The table lists mean nearest-neighbour distance and surface energy for 9 films that contain arsenic, all calculated at the SevenNet-0 level with SevenNet 0.13.0.

| crystal | crystal structure | film | mean nearest-neighbour distance (Å) | surface energy (J/m²) |
|---|---|---|---|---|
| Al3As2P(100) | I-4m2 | 9.9 Å | 2.40 | 0.66 |
| ZrNi4As2(001) | P4_2/mnm | 5.6 Å | 2.40 | 1.40 |
| Ga3AlAs4(11-20) | P3m1 | 10.0 Å | 2.47 | 0.50 |
| Al2SbAs(11-20) | R3m | 4.2 Å | 2.48 | 0.38 |
| LuZnCuAs2(11-20) | P3m1 | 6.0 Å | 2.51 | 0.82 |
| Al2Ga3Sb4As(010) | Cm | 6.4 Å | 2.58 | 0.40 |
| AlIn2Sb2As(11-20) | P3m1 | 8.9 Å | 2.65 | 0.36 |
| In2SbAs(11-20) | R3m | 6.7 Å | 2.71 | 0.34 |
| In3Sb2As(11-20) | P3m1 | 6.8 Å | 2.75 | 0.33 |

The surface energy mostly runs against the mean nearest-neighbour distance here, with some exceptions. Not every pair fits. LuZnCuAs2(11-20) has 2.51 Å for the mean nearest-neighbour distance and Ga3AlAs4(11-20) has 2.47 Å, but the surface energy of LuZnCuAs2(11-20) (0.82 J/m²) is higher than that of Ga3AlAs4(11-20) (0.50 J/m²).